### The outward shift of the neighbours and gap between filled and empty levels of point defects in crystals that contain mercury from calculation

I calculated the outward shift of the neighbours and gap between filled and empty levels of 8 point defects in crystals that contain mercury with PBEsol, using VASP, and collect the results in the table below.

```
crystal      crystal structure                                             defect  mean outward shift of neighbours (Å)  gap between filled and empty levels (eV)
ZnHgS2                    P3m1                Hg-on-Zn antisite, cell of 36 atoms                                   0.2                                     0.326
Zn4HgSe2S3                 R3m  Hg-on-Zn antisite (site 4 of 4), cell of 30 atoms                                   0.2                                     0.149
ZnHgTeSe                   R3m                Te-on-Se antisite, cell of 28 atoms                                   0.1                                     0.000
MgCdHgSe3                 P3m1                Hg-on-Mg antisite, cell of 24 atoms                                   0.1                                     0.076
Cd4HgTe3Se2               Imm2  Hg-on-Cd antisite (site 2 of 4), cell of 30 atoms                                   0.0                                     0.024
ZnCd2HgS4                 P3m1                       Zn vacancy, cell of 31 atoms                                   0.0                                     0.000
MgHgTeSe                  P3m1                Se-on-Te antisite, cell of 36 atoms                                  -0.2                                     0.000
Cd3Hg3TeSe5               P3m1         Se vacancy (site 3 of 5), cell of 35 atoms                                  -0.2                                     0.000
```

- The gap between filled and empty levels and the outward shift of the neighbours broadly go together in this table. A larger gap between filled and empty levels usually comes with a larger outward shift of the neighbours.
- The trend breaks down for the Hg-on-Cd antisite in Cd4HgTe3Se2 relative to the Te-on-Se antisite in ZnHgTeSe. Its gap between filled and empty levels is larger, at 0.024 eV against 0.000 eV, but its outward shift of the neighbours is smaller, at 0.0 Å against 0.1 Å.
- Of the crystals in the table, 3 contain sulfur. Their gap between filled and empty levels averages 0.158 eV, against 0.020 eV for all others.